## Crystals of space group Cm that contain tin compared by mean nearest-neighbour distance, density of states near the Fermi level, density and formation energy

For 12 crystals of space group Cm that contain tin we calculated the mean nearest-neighbour distance, density of states near the Fermi level, density and formation energy with PBE, using CP2K 2026.2. The results are collected in the table below.

```
crystal	mean nearest-neighbour distance (Å)	DOS within 0.2 eV of the Fermi level (states/eV per atom)	density (g/cm³)	formation energy (eV/atom)
TiReSnTe6	2.787	0.53	6.78	-0.195
Si3SnPbC3	2.034	0.28	5.72	0.631
Si5SnC2	2.050	0.07	3.53	0.341
Ga2Pd3Sn2	2.647	0.43	8.32	-0.404
SnGeSiC	2.154	0.28	5.06	0.504
GeSn7	2.801	0.08	5.30	0.044
Si3Sn5C2	2.258	0.36	5.42	0.460
TiWSnTe6	2.801	0.49	6.81	-0.227
Si3GeSnC3	2.021	0.03	4.46	0.512
SiSnPb	2.727	0.11	5.90	0.272
TiMoSnTe6	2.801	0.54	6.37	-0.290
SiSnC	2.061	0.19	4.66	0.453
```

Sorting by density and by density of states near the Fermi level gives broadly similar orders, since crystals with a higher density tend to have a higher density of states near the Fermi level. A counterexample: Ga2Pd3Sn2 (density 8.32 g/cm³, density of states near the Fermi level 0.43 states/eV per atom) and TiMoSnTe6 (density 6.37 g/cm³, density of states near the Fermi level 0.54 states/eV per atom). The density of Ga2Pd3Sn2 is higher, yet its density of states near the Fermi level is lower. Of the crystals listed, TiMoSnTe6 has the highest density of states near the Fermi level (0.54 states/eV per atom) and Si3GeSnC3 has the lowest density of states near the Fermi level (0.03 states/eV per atom).